# Calculated band gap and volume per atom for crystals that contain arsenic

The table lists the band gap and volume per atom of 12 crystals that contain arsenic, calculated with rSCAN in GPAW 26.7.0. The calculations do not produce the mean atomic mass. The formula determines it.

| crystal | structure | band gap (eV) | volume per atom (Å³) | mean atomic mass (u) |
|---|---|---|---|---|
| Al3AsP2 | P3m1 | 1.7 | 21.26 | 36.30 |
| Al2AsP | Cm | 1.8 | 21.64 | 39.96 |
| Al3As2P | Cmc2_1 | 2.2 | 22.05 | 43.63 |
| Al6SbAs2P3 | P3m1 | 0.7 | 22.62 | 43.87 |
| ZnAl2SiAs4 | I-42m | 1.6 | 22.18 | 55.89 |
| Ga4As3P | Amm2 | 1.2 | 22.29 | 66.83 |
| GaAs | R-3m | 0.5 | 23.25 | 72.32 |
| Cd2Cu2AsP | P-6m2 | 0.0 | 17.71 | 76.30 |
| NbAs | WC type | 0.0 | 17.52 | 83.91 |
| SrRhAs | P6_3/mmc | 0.0 | 23.24 | 88.48 |
| TaNbAsP | Imm2 | 0.0 | 16.59 | 94.94 |
| SrIrAs | P6_3/mmc | 0.0 | 23.29 | 118.25 |

Across the table, the mean atomic mass and the volume per atom vary without a clear connection. SrIrAs has the largest volume per atom in the table, at 23.29 Å³, and TaNbAsP the smallest, at 16.59 Å³.